### Computed effective electron mass and minimum direct gap for selected crystals that contain zinc

The table below listed the effective electron mass and minimum direct gap of 13 crystals that contain zinc, all calculated with PW91 in SIESTA.

| crystal | structure | electron mass (mₑ) | minimum direct gap (eV) |
|---|---|---|---|
| MgZn2O3 | P6_3mc | 0.224 | 1.49 |
| ZnAlTlO4 | R3m | 0.201 | 0.93 |
| ScZnAlO4 | R3m | 0.399 | 3.31 |
| ZnSiO3 | C2/m | 0.311 | 2.82 |
| MgZn3O4 | Cm | 0.207 | 1.43 |
| Mg2Zn2GeO5 | R3m | 0.273 | 1.18 |
| MgZnO2 | P-4m2 | 0.255 | 1.97 |
| Mg6ZnSe7 | R-3m | 0.313 | 1.57 |
| MgZn3Cd2O6 | Cm | 0.138 | 0.68 |
| Mg2Zn2CdO5 | R3m | 0.201 | 0.86 |
| ScZnTlO4 | R3m | 0.219 | 1.04 |
| Mg6ZnS7 | R-3m | 0.387 | 2.28 |
| MgZn4S5 | R3m | 0.186 | 2.27 |

In this set, the effective electron mass ranged from 0.138 mₑ for MgZn3Cd2O6 to 0.399 mₑ for ScZnAlO4. Crystals with a larger minimum direct gap mostly had a larger effective electron mass as well, though the tendency was not strict. Comparing MgZn4S5 with Mg2Zn2GeO5 gave a counterexample. The minimum direct gap of MgZn4S5, 2.27 eV, was larger than that of Mg2Zn2GeO5, 1.18 eV, whereas its effective electron mass, 0.186 mₑ, was smaller than the 0.273 mₑ found for Mg2Zn2GeO5. The crystals Mg6ZnS7 and MgZn4S5 had nearly the same minimum direct gap, 2.28 eV and 2.27 eV, but clearly different effective electron masses, 0.387 mₑ and 0.186 mₑ.